### Calculated effective hole mass, minimum direct gap and effective electron mass of crystals of space group Pm

The following table holds calculated values of the effective hole mass, minimum direct gap and effective electron mass for 8 crystals of space group Pm. The calculations were done with LDA in GPAW. Before these calculations, the structures were relaxed with rev-vdW-DF2. Unlike the other columns, the mean atomic mass follows from the formula and not from the calculations.

```
crystal,mean atomic mass (u),hole mass (mₑ),minimum direct gap (eV),electron mass (mₑ)
Ge8Te2Se3S3,73,0.3,0.32,0.3
Sn2Pb2Te3Se,139,0.2,0.47,0.2
WSiAs2O8,41,1.7,1.93,1.6
Ge4TeSe3,82,0.4,0.56,0.2
WSiSb2O8,49,1.5,1.98,2.4
Ge5Sn3Se5S3,76,0.4,0.69,0.3
WSiP2O8,33,1.2,1.14,2.1
WSiBi2O8,63,1.2,1.70,1.1
```

When one element is exchanged for heavier members of the same group, as in WSiP2O8 2.1 mₑ, WSiAs2O8 1.6 mₑ, WSiSb2O8 2.4 mₑ, WSiBi2O8 1.1 mₑ, the effective electron mass does not rise or fall throughout. The mean atomic mass and the effective electron mass broadly run in opposite directions: the crystals with a higher mean atomic mass mostly have a smaller effective electron mass. This does not hold for WSiSb2O8 and WSiAs2O8. The mean atomic mass of WSiSb2O8 is higher (49 u against 41 u), but its effective electron mass is larger, at 2.4 mₑ against 1.6 mₑ. Averaged over the 4 crystals that contain selenium, the effective electron mass comes to 0.2 mₑ. The other crystals give a mean of 1.8 mₑ.